# Point defects in crystals that contain sulfur: density of states near the Fermi level and maximum shift of a host atom

For 6 point defects in crystals that contain sulfur, we calculated the density of states near the Fermi level and maximum shift of a host atom with LDA, using SIESTA 5.4.2. The results are collected in the table that follows.

| crystal | crystal structure | defect | DOS within 0.4 eV of the Fermi level (states/eV per atom) | max. shift of a host atom (Å) |
|---|---|---|---|---|
| TaSnS4 | P2/m | Sn-on-Ta antisite, cell of 24 atoms | 0.27 | 0.19 |
| TiMoS4 | P-6m2 | S vacancy (next to 3 Ti), cell of 23 atoms | 0.28 | 0.53 |
| VCrS4 | P-6m2 | S vacancy (next to 3 V), cell of 23 atoms | 0.28 | 0.39 |
| VMoS4 | P-6m2 | V vacancy, cell of 23 atoms | 0.29 | 0.08 |
| Sn2TeSeS2 | P3m1 | Sn vacancy (next to 3 S and 3 Te), cell of 23 atoms | 0.31 | 0.85 |
| TaWS4 | – | W-on-Ta antisite, sheet, cell of 36 atoms | 0.36 | 0.04 |

No crystal here exceeds the Sn vacancy in Sn2TeSeS2 in maximum shift of a host atom, which reaches 0.85 Å, and none falls below the W-on-Ta antisite in TaWS4, at 0.04 Å. In this table, the maximum shift of a host atom and the density of states near the Fermi level show no clear relation to each other.